# Crystals that contain titanium: densities of states near the Fermi level

For 8 crystals that contain titanium, the table gives the densities of states near the Fermi level as calculated with HSEsol in the unnamed plane-wave code. The crystal structures had been relaxed with PBEsol beforehand. The mean atomic mass comes from the formula alone, not from the calculations.

```
crystal   structure  DOS within 0.2 eV of the Fermi level (states/eV per atom)  mean atomic mass (u)
TiTaSiC3       Imm2                                                       0.19                  48.8
TiTaNbC3       Imm2                                                       0.25                  59.6
TiW3N4        P-6m2                                                       0.28                  81.9
TiTaWC3        Imm2                                                       0.28                  74.8
TiTaVC3        Imm2                                                       0.28                  52.6
TiMo3N4       P-6m2                                                       0.32                  49.0
TiTaNbN3       Amm2                                                       0.36                  60.6
Ti8Cr        I4/mmm                                                       1.18                  48.3
```

In this table, the mean atomic mass and the density of states near the Fermi level show no clear relation. In the table, Ti8Cr has the highest density of states near the Fermi level, at 1.18 states/eV per atom, and TiTaSiC3 has the lowest density of states near the Fermi level, at 0.19 states/eV per atom.